The table lists the ionisation energy, minimum direct gap and electron affinity of 10 films that contain zirconium. All values were calculated with HSE06 in VASP. The crystal structures had been relaxed with PBE before these calculations.

| crystal | crystal structure | film | ionisation energy (eV) | minimum direct gap (eV) | electron affinity (eV) |
|---|---|---|---|---|---|
| ZrHfTi2O8(100) | I-4m2 | 10.2 Å | 8.08 | 4.6 | 3.54 |
| MgZrN2(11-20) | R-3m | 6.4 Å | 4.60 | 2.6 | 1.97 |
| ZrO2(100) | P4_2/nmc | 9.1 Å | 6.02 | 4.5 | 1.71 |
| ZrSiC2(11-20) | P6_3mc | 8.3 Å | 4.08 | 1.8 | 2.38 |
| ZrHfO4(100) | I-4m2 | 6.0 Å | 7.55 | 5.5 | 2.32 |
| ZrSiO4(001) | I4_1/a | 10.6 Å | 8.54 | 5.8 | 2.87 |
| Zr3Ti3S4O8(001) | – | 8 Å, S at the surface | 7.46 | 2.5 | 4.96 |
| Zr3Ti3Se4O8(001) | – | 8 Å, Se at the surface | 6.73 | 1.9 | 4.80 |
| Zr2Ti2SeO7(100) | – | 8 Å, Se at the surface | 7.79 | 3.8 | 3.96 |
| ZrTiO4(001) | – | 8 Å, O at the surface | 7.20 | 4.0 | 3.25 |

ZrSiO4(001) has the largest minimum direct gap in the table, at 5.8 eV. ZrSiC2(11-20) has the smallest, at 1.8 eV. Sorting by minimum direct gap roughly sorts by ionisation energy in the same direction. The match is not exact. ZrO2(100) has a larger minimum direct gap than Zr3Ti3S4O8(001), at 4.5 eV against 2.5 eV. Yet its ionisation energy is lower, at 6.02 eV against 7.46 eV.